# Sheets that contain selenium compared by interlayer binding energy and layer spacing

The table lists the interlayer binding energy and layer spacing of 12 sheets that contain selenium, calculated with rev-vdW-DF2 in Quantum ESPRESSO 7.5.

```
crystal                        form  binding energy of the two layers (J/m²)  layer spacing (Å)
PbSe     parallel, Pb over a hollow                                     0.28             4.2371
GeSe        turned 180°, Ge over Ge                                     0.25             4.4696
HfSeS          parallel, Se over Hf                                     0.26             6.1913
SnSeS          parallel, Se over Sn                                     0.24             6.1955
MoSeS           parallel, S over Mo                                     0.36             6.3210
MoSe2       turned 180°, Se over Mo                                     0.34             6.5672
WSe2     parallel, Se over a hollow                                     0.33             6.5903
MoTeSe      turned 180°, Te over Se                                     0.23             7.4248
GaInSe2        parallel, Se over Ga                                     0.24             8.2620
HgGeSe2        parallel, Se over Se                                     0.21             8.3736
GaSe           parallel, Se over Se                                     0.16             8.6872
In2SeS       turned 180°, S over Se                                     0.15             9.0472
```

Of all entries, In2SeS reaches the largest layer spacing (9.0472 Å), while PbSe stays at the smallest (4.2371 Å). A higher interlayer binding energy tends to go with a smaller layer spacing. MoSe2 breaks the pattern relative to GeSe. Its interlayer binding energy is higher (0.34 J/m² against 0.25 J/m²), and still its layer spacing is larger (6.5672 Å against 4.4696 Å).